For 12 crystals of space group P3m1 that contain sulfur, the table gives the density, mean nearest-neighbour distance and formation energy as calculated with rev-vdW-DF2 in VASP. Only the mean atomic mass comes from the formula. It is not an outcome of the calculations.

| crystal | density (g/cm³) | mean atomic mass (u) | mean nearest-neighbour distance (Å) | formation energy (eV/atom) |
|---|---|---|---|---|
| Bi4SeS | 8.685 | 157.83 | 3.0038 | -0.186 |
| Ta2W2Se7S | 8.656 | 109.54 | 2.5535 | -0.720 |
| Nb4Te7S | 7.111 | 108.07 | 2.6844 | -0.513 |
| W4TeSe4S3 | 8.766 | 106.25 | 2.5116 | -0.613 |
| W2Sn2Se7S | 7.325 | 99.16 | 2.6348 | -0.249 |
| WSeS | 8.505 | 98.29 | 2.4729 | -0.749 |
| In4SeS | 5.968 | 95.05 | 2.8776 | -0.346 |
| WPbSeS3 | 7.199 | 94.37 | 2.5954 | -0.184 |
| WMoTeSeS2 | 7.553 | 91.75 | 2.4949 | -0.664 |
| Sn4Se7S | 5.673 | 88.31 | 2.7237 | -0.357 |
| Mo2Sn2Se7S | 6.157 | 84.51 | 2.6204 | -0.313 |
| Nb4TeS7 | 4.994 | 60.30 | 2.5006 | -1.086 |

- The largest mean nearest-neighbour distance in the table belongs to Bi4SeS, the smallest mean nearest-neighbour distance to WSeS.
- A higher formation energy is, for the most part, accompanied by a larger mean nearest-neighbour distance.
- WPbSeS3 and In4SeS depart from this pattern. The formation energy is higher for WPbSeS3 (-0.184 eV/atom) than for In4SeS (-0.346 eV/atom), yet the mean nearest-neighbour distance of WPbSeS3, at 2.5954 Å, is smaller than the 2.8776 Å found for In4SeS.
- The comparison of W2Sn2Se7S with Sn4Se7S gives one more exception. The formation energy is higher for W2Sn2Se7S (-0.249 eV/atom) than for Sn4Se7S (-0.357 eV/atom), whereas W2Sn2Se7S's mean nearest-neighbour distance of 2.6348 Å is smaller than the 2.7237 Å found for Sn4Se7S.